Results for crystals that contain silver, volume per atom, density of states near the Fermi level and density

I calculated the volume per atom, density of states near the Fermi level and density of 14 crystals that contain silver with PBEsol in VASP 6.6.1. The results are in the table. The mean atomic mass in the table is not a calculated result. It follows from the formula.

| crystal | mean atomic mass (u) | volume per atom (Å³) | DOS within 0.2 eV of the Fermi level (states/eV per atom) | density (g/cm³) |
|---|---|---|---|---|
| CdAg2Au (P-3m1) | 131 | 17.4 | 0.280 | 12.524 |
| AgAu2Sn2 (P3m1) | 148 | 21.7 | 0.362 | 11.305 |
| AlCoAg (R3m) | 65 | 13.8 | 0.736 | 7.766 |
| Co2CuAg (P-6m2) | 72 | 12.4 | 1.053 | 9.697 |
| FeAgO2 (R-3m) | 49 | 10.8 | 0.850 | 7.515 |
| Ti2Al5Ag (P2) | 42 | 16.1 | 0.647 | 4.358 |
| Sc2TiNbAg4 (Pmm2) | 83 | 17.7 | 1.072 | 7.748 |
| Co3Ag (Imm2) | 71 | 12.0 | 0.890 | 9.827 |
| NiCu4Ag (R-3m) | 70 | 14.5 | 0.466 | 8.041 |
| Ga2Cu3Ag (P3m1) | 73 | 13.7 | 0.292 | 8.826 |
| Al4NiCu2Ag (Pmmm) | 50 | 13.4 | 0.225 | 6.241 |
| In4Ag2Sn (I4mm) | 113 | 22.8 | 0.444 | 8.271 |
| CuAgO4 (Amm2) | 39 | 10.4 | 0.714 | 6.255 |
| Al2CoAg (P4mm) | 55 | 14.1 | 0.455 | 6.521 |

As a tendency, a larger volume per atom goes with a higher mean atomic mass. Not every pair follows the tendency. Ti2Al5Ag has a larger volume per atom than Co2CuAg (16.1 Å³ against 12.4 Å³), yet its mean atomic mass of 42 u is lower than the 72 u of Co2CuAg.